## Calculated maximum gap near the Fermi level and maximum atomic spin moment for point defects in crystals that contain selenium

Each row holds one of 9 point defects in crystals that contain selenium, with its maximum gap near the Fermi level and maximum atomic spin moment as calculated by LDA in SIESTA 5.4.2. We take the crystal structures from relaxations carried out with PBE.

```json
[
  {"crystal": "GaSe", "crystal structure": "–", "defect": "Se-on-Ga antisite, sheet, cell of 64 atoms", "max. gap near the Fermi level (eV)": 0.744, "max. spin moment of an atom (μB)": 0.40},
  {"crystal": "ZnCdTeSe", "crystal structure": "R3m", "defect": "Zn-on-Te antisite, cell of 28 atoms", "max. gap near the Fermi level (eV)": 1.149, "max. spin moment of an atom (μB)": 0.00},
  {"crystal": "Sc2MnSe4", "crystal structure": "I4_1/amd", "defect": "Zn-doped, cell of 28 atoms", "max. gap near the Fermi level (eV)": 0.254, "max. spin moment of an atom (μB)": 4.31},
  {"crystal": "WMo2Se4S2", "crystal structure": "–", "defect": "W-on-Se antisite (next to 1 Mo and 2 W), sheet, cell of 27 atoms", "max. gap near the Fermi level (eV)": 0.775, "max. spin moment of an atom (μB)": 1.16},
  {"crystal": "MnSe", "crystal structure": "rock salt", "defect": "Ni-doped, cell of 28 atoms", "max. gap near the Fermi level (eV)": 0.232, "max. spin moment of an atom (μB)": 4.20},
  {"crystal": "Na3SbSe3", "crystal structure": "P2_13", "defect": "Se-on-Sb antisite, cell of 28 atoms", "max. gap near the Fermi level (eV)": 0.739, "max. spin moment of an atom (μB)": 0.25},
  {"crystal": "NaCrSe2", "crystal structure": "R-3m", "defect": "Cr vacancy, cell of 27 atoms", "max. gap near the Fermi level (eV)": 0.470, "max. spin moment of an atom (μB)": 2.96},
  {"crystal": "Mn2TeSe", "crystal structure": "Cm", "defect": "Se vacancy, cell of 31 atoms", "max. gap near the Fermi level (eV)": 0.587, "max. spin moment of an atom (μB)": 4.38},
  {"crystal": "Ba2As2Se5", "crystal structure": "P2_1", "defect": "As vacancy (site 4 of 4), cell of 35 atoms", "max. gap near the Fermi level (eV)": 0.672, "max. spin moment of an atom (μB)": 0.30}
]
```

The Zn-on-Te antisite in ZnCdTeSe has the largest maximum gap near the Fermi level in the table, at 1.149 eV, and Ni-doped MnSe has the smallest, at 0.232 eV. The maximum atomic spin moment and the maximum gap near the Fermi level tend to move in opposite directions: a larger maximum atomic spin moment usually comes with a smaller maximum gap near the Fermi level. Compare the W-on-Se antisite in WMo2Se4S2 with the Se-on-Sb antisite in Na3SbSe3: the W-on-Se antisite in WMo2Se4S2 has a larger maximum atomic spin moment (1.16 μB against 0.25 μB), and still its maximum gap near the Fermi level is larger (0.775 eV against 0.739 eV). The Se vacancy in Mn2TeSe also breaks the tendency: its maximum atomic spin moment of 4.38 μB is larger than the 4.20 μB of Ni-doped MnSe, yet its maximum gap near the Fermi level of 0.587 eV is larger than the 0.232 eV of Ni-doped MnSe. For the 3 crystals that contain manganese, the maximum gap near the Fermi level averages 0.358 eV, compared with 0.758 eV for the rest.